# A comparison of Young's modulus, mean nearest-neighbour distance and Poisson's ratio for crystals that contain platinum

Using PET-OMat-S in UPET 0.3.1, the Young's modulus, mean nearest-neighbour distance and Poisson's ratio were calculated for 14 crystals that contain platinum, and these values make up the table below.

| crystal | Young's modulus (GPa) | mean nearest-neighbour distance (Å) | Poisson's ratio |
|---|---|---|---|
| NiPd3Pt2Si3 (Pm) | 124.5 | 2.418 | 0.3861 |
| FePd2Pt (Pmmm) | 192.9 | 2.656 | 0.1997 |
| MnFe4Co3Pt2 (Pm) | 180.7 | 2.481 | 0.3384 |
| CoNiPt (P3m1) | 252.5 | 2.516 | 0.2978 |
| Fe4Co2NiPt (Amm2) | 132.6 | 2.480 | 0.3778 |
| CoPtB2 (I-4m2) | 118.7 | 2.005 | 0.4294 |
| ZnAlPdPt5 (I2_12_12_1) | 164.9 | 2.751 | 0.3578 |
| Cu8Pt (I4/mmm) | 138.6 | 2.541 | 0.3488 |
| NiPtRh2 (P3m1) | 221.1 | 2.622 | 0.3374 |
| AgPt (NiAs type) | 143.5 | 2.819 | 0.3483 |
| NiPdPt2Ir4Si8 (Cm) | 213.9 | 2.402 | 0.3101 |
| PdPt3S4 (Fmmm) | 83.5 | 2.336 | 0.3684 |
| Pt2Bi3 (P6_3/mmc) | 55.6 | 2.883 | 0.3961 |
| Mn3PtIrMo3 (Pm) | 273.5 | 2.552 | 0.3094 |

At 2.883 Å, the mean nearest-neighbour distance of Pt2Bi3 is the largest in the table, whereas CoPtB2 has the smallest mean nearest-neighbour distance, with 2.005 Å. The mean nearest-neighbour distance does not follow the Poisson's ratio in any obvious pattern across this set of crystals.